Below you will find 10 crystals of four elements, together with their elastic constant C33, elastic constant C11 and maximum zone-centre phonon frequency without LO shift. These numbers were calculated using MACE 0.3.16 and MACE-MPA-0. The mean atomic mass is fixed by the formula alone, so it does not depend on the calculations.

```
crystal	structure	C33 (GPa)	C11 (GPa)	mean atomic mass (u)	max. phonon at Γ, no LO shift (cm⁻¹)
TiHgB2O6	R-3	124.29	242	37	1146.03
Li2ZrWO6	P4/m	402.42	191	38	848.66
Li2FeIrO4	R-3m	148.18	143	41	540.79
Y2AlGa2N5	R-3m	404.75	289	41	618.30
RbMnCuN2	P-4m2	88.23	114	46	471.07
ScInAg2O4	P-3m1	282.21	164	55	588.35
Ba2TiPbO6	P4mm	124.70	229	63	685.21
TaNb3C2N2	R-3m	433.93	498	64	599.46
BaSr2Hf3O9	P4/mmm	320.04	322	66	802.44
Li2ScTaIr4	R-3m	308.58	300	126	448.10
```

The highest elastic constant C33 in this table is that of TaNb3C2N2, 433.93 GPa, while the lowest is that of RbMnCuN2, 88.23 GPa. Broadly speaking, where the elastic constant C11 is higher, the elastic constant C33 is higher as well. Compared with ScInAg2O4, TiHgB2O6 has the higher elastic constant C11 (242 GPa against 164 GPa), yet its elastic constant C33 of 124.29 GPa is lower than the 282.21 GPa of ScInAg2O4.